Crystals that contain hafnium: shear modulus, Poisson's ratio, Fermi velocity and maximum zone-centre phonon frequency without LO shift

For 8 crystals that contain hafnium, shear modulus, Poisson's ratio, Fermi velocity and maximum zone-centre phonon frequency without LO shift were calculated with PBE in SIESTA 5.4.2 and are tabulated below.

```
crystal   structure  shear modulus (GPa)  Poisson's ratio  mean Fermi velocity (×10⁵ m/s)  max. phonon at Γ, no LO shift (cm⁻¹)
Hf2CN        P4/mmm                195.5           0.1944                            9.02                                   538
HfTaC2       P4/mmm                211.9           0.2022                            7.93                                   634
HfNbC2       P4/mmm                200.9           0.2023                            6.94                                   618
HfN       NiAs type                150.5           0.2524                            5.74                                   631
HfAg3    Cu3Au type                 21.6           0.4055                            3.33                                   139
LuZrHf2        Pmm2                 53.7           0.2519                            2.83                                   155
LaZrHf2        Pmm2                 30.8           0.3103                            2.48                                   150
HfCuN2         P3m1                 64.8           0.3418                            2.46                                   627
```

Where the maximum zone-centre phonon frequency without LO shift is higher, the shear modulus is usually higher too. An exception is HfN: its maximum zone-centre phonon frequency without LO shift is higher than that of HfNbC2 (631 cm⁻¹ against 618 cm⁻¹), yet its shear modulus is lower (150.5 GPa against 200.9 GPa). The maximum zone-centre phonon frequency without LO shift ranges from 139 cm⁻¹ for HfAg3 to 634 cm⁻¹ for HfTaC2.